This table holds the calculated formation energy and density of states near the Fermi level of 6 crystals that contain magnesium. The calculations were done in CP2K at the LDA level.

| crystal | structure | formation energy (eV/atom) | DOS within 0.2 eV of the Fermi level (states/eV per atom) |
|---|---|---|---|
| Mg2ZnHgO4 | P4/mmm | -1.7279 | 0.1 |
| MgGeSn2N4 | I-4 | -0.2315 | 0.1 |
| Mg2Sn | antifluorite | -0.1923 | 0.1 |
| MgPbAs2 | P3m1 | -0.1158 | 0.1 |
| Mg6ZnSn | P4/mmm | -0.0442 | 0.4 |
| Mg5Al3 | C2 | 0.0633 | 0.4 |

On the whole, a higher formation energy tends to come with a higher density of states near the Fermi level. Mg5Al3 has the highest formation energy of all entries (0.0633 eV/atom), while Mg2ZnHgO4 has the lowest (-1.7279 eV/atom).